The table lists effective electron mass, effective hole mass and band gap for 11 crystals of four elements, calculated with LAK in VASP. The crystal structures used here had been relaxed with r2SCAN. Unlike the other columns, mean atomic mass is fixed by the formula.

```
crystal      structure  electron mass (mₑ)  mean atomic mass (u)  hole mass (mₑ)  band gap (eV)
MgZnSiO4            Cm               0.402                  26.0             3.1          3.217
SrTiAl2O6        I-42m               1.442                  28.5             1.1          1.811
HfTiAl4O10        Amm2               4.224                  30.9             1.1          3.761
HfSiGe2O8         Cmmm               0.371                  40.0             1.7          3.427
Ba2SrTi3O9       P-3m1               0.660                  43.3             1.2          2.364
CsRbBr2O6          R3m               0.815                  47.4             2.1          4.495
AlAg2BS4           I-4               0.335                  47.7             1.0          2.966
SrLi2Ta2O7      I4/mmm               0.467                  47.9             1.5          2.922
InSnPS6             R3               0.229                  50.8             0.7          1.336
LaHfNO2     I2_12_12_1               0.685                  72.7             1.3          3.110
ZnHgTeSe          P3m1               0.042                 118.1             0.1          0.317
```

Band gap and effective hole mass tend to rise together: where band gap is larger, effective hole mass is usually larger. HfTiAl4O10 and SrLi2Ta2O7 go against this tendency. HfTiAl4O10 has the larger band gap (3.761 eV against 2.922 eV), yet its effective hole mass is smaller: 1.1 mₑ against 1.5 mₑ. AlAg2BS4 is also an exception: it has the larger band gap (2.966 eV against 2.364 eV for Ba2SrTi3O9), yet its effective hole mass is smaller, at 1.0 mₑ against 1.2 mₑ.